Values of density, density of states near the Fermi level and mean nearest-neighbour distance for a set of crystals that contain lead

We look at 14 crystals that contain lead in this table. The columns hold the density, density of states near the Fermi level and mean nearest-neighbour distance. Every value was calculated with GPAW 26.7.0 using PBE.

| crystal | structure | density (g/cm³) | DOS within 0.2 eV of the Fermi level (states/eV per atom) | mean nearest-neighbour distance (Å) |
|---|---|---|---|---|
| V4ZnPbC2 | P-6m2 | 7.8 | 0.78 | 2.249 |
| HgRhPb4 | I422 | 12.0 | 0.59 | 3.048 |
| Zr4ZnPbC2 | P-6m2 | 7.7 | 0.53 | 2.502 |
| MoPbO3 | cubic perovskite | 9.0 | 0.43 | 2.175 |
| VPbO3 | cubic perovskite | 8.5 | 0.39 | 2.115 |
| NbPbO3 | cubic perovskite | 8.5 | 0.39 | 2.207 |
| GePb2 | fluorite | 8.6 | 0.29 | 3.121 |
| Zn5Pb | R32 | 7.6 | 0.27 | 2.690 |
| SiSnPbC | Pmm2 | 6.4 | 0.26 | 2.218 |
| GeSn2Pb | P3m1 | 6.2 | 0.22 | 2.763 |
| Ge3Pb | P3m1 | 6.2 | 0.19 | 2.576 |
| NaPbO2 | P4/mmm | 7.6 | 0.19 | 2.291 |
| CdPbSe2 | P4/mmm | 7.4 | 0.17 | 2.990 |
| SiGePbC | R3m | 6.5 | 0.09 | 2.134 |

Look at one pair: Zr4ZnPbC2 and NaPbO2. The density hardly differs (7.7 g/cm³, 7.6 g/cm³). The density of states near the Fermi level differs a good deal (0.53 states/eV per atom, 0.19 states/eV per atom). There is a trend here. As the density goes up, the density of states near the Fermi level tends to go up too. Expect some exceptions. The trend does not hold for every pair. Compare GePb2 with Zr4ZnPbC2. The density of GePb2 is 8.6 g/cm³, that of Zr4ZnPbC2 is 7.7 g/cm³. But the density of states near the Fermi level of GePb2 is lower, at 0.29 states/eV per atom against 0.53 states/eV per atom. Split the table in two. The 4 crystals that contain germanium have a mean density of 6.9 g/cm³. The others have a mean of 8.2 g/cm³.

Calculations of this kind do not tell us whether all of these crystals can be made. Some exist only on paper.